Computed electron affinity and mean nearest-neighbour distance of some films that contain sulfur

Calculations with PBEsol in VASP 6.6.1 give the electron affinity and mean nearest-neighbour distance of the 15 films that contain sulfur collected in the table.

| crystal | crystal structure | film | electron affinity (eV) | mean nearest-neighbour distance (Å) |
|---|---|---|---|---|
| Pb4Te3S(100) | C2/m | 7.3 Å | 4.979 | 2.95 |
| PtS(101) | P4_2/mmc | 18.1 Å | 4.959 | 2.28 |
| CoSbS(001) | P2_13 | 11.5 Å | 4.599 | 2.28 |
| CdHgS2(100) | Pmn2_1 | 8.3 Å | 4.526 | 2.48 |
| In2TeS(100) | Pmn2_1 | 4.2 Å | 4.390 | 2.66 |
| Li2GePbS4(100) | I-42m | 13.0 Å | 4.228 | 2.37 |
| B2CS(11-20) | R3m | 8.7 Å | 4.207 | 1.64 |
| Te8S(100) | C2 | 3.7 Å | 3.956 | 2.67 |
| Sc2S3(010) | C2/m | 5.5 Å | 3.880 | 2.46 |
| Pb3TeSeS(110) | I4mm | 9.3 Å | 3.771 | 2.88 |
| Mg3Hg2SeS4(11-20) | R3m | 4.1 Å | 3.762 | 2.41 |
| Zn3SeS2(11-20) | P3m1 | 5.8 Å | 3.702 | 2.29 |
| ZrS2(010) | P2_1/c | 9.5 Å | 3.384 | 2.45 |
| Pb2SeS(11-20) | P3m1 | 5.0 Å | 2.804 | 2.73 |
| KHgS(001) | C2/m | 7.1 Å | 1.938 | 2.81 |

Knowing the mean nearest-neighbour distance of a crystal in this table tells us little about its electron affinity.